**Calculated minimum direct gaps of crystals that contain sulfur**

The table below lists the minimum direct gaps of 12 crystals that contain sulfur, calculated at the r2SCAN0 level with VASP. Before these calculations, all structures had been relaxed using r2SCAN. The mean atomic mass is derived from the formula, not from the calculations.

```
crystal            minimum direct gap (eV)  mean atomic mass (u)
Hg5TeS4 (I-4m2)                       0.60                 125.9
Zn4Te2SeS (P-42m)                     2.87                  78.5
AgGaS2 (I-42d)                        3.21                  60.4
Cd5PbSe3S3 (Cm)                       3.08                  91.9
Mg4Te2SeS (P-42m)                     3.67                  57.9
Cd4Te2SeS (P-42m)                     2.22                 102.0
Zn5PbSe3S3 (Cm)                       3.61                  72.3
PtSnS4 (Imma)                         2.85                  73.7
InS (Pnnm)                            3.47                  73.4
Hg5PbSe3S3 (Cm)                       1.56                 128.6
ZnHg3Se2S2 (P3m1)                     1.25                 111.2
GaSbTeS2 (Imm2)                       1.07                  76.6
```

- Mg4Te2SeS shows the largest minimum direct gap in the table, at 3.67 eV, whilst Hg5TeS4 shows the smallest, at 0.60 eV.
- Crystals whose mean atomic mass is higher mostly show a smaller minimum direct gap.
- Cd4Te2SeS and GaSbTeS2 are an exception: the mean atomic mass of Cd4Te2SeS is higher (102.0 u against 76.6 u), but its minimum direct gap of 2.22 eV is larger than that of GaSbTeS2 (1.07 eV).
- Going down the group, with only one element changing, the minimum direct gap falls at each step: Zn5PbSe3S3 3.61 eV, Cd5PbSe3S3 3.08 eV, Hg5PbSe3S3 1.56 eV.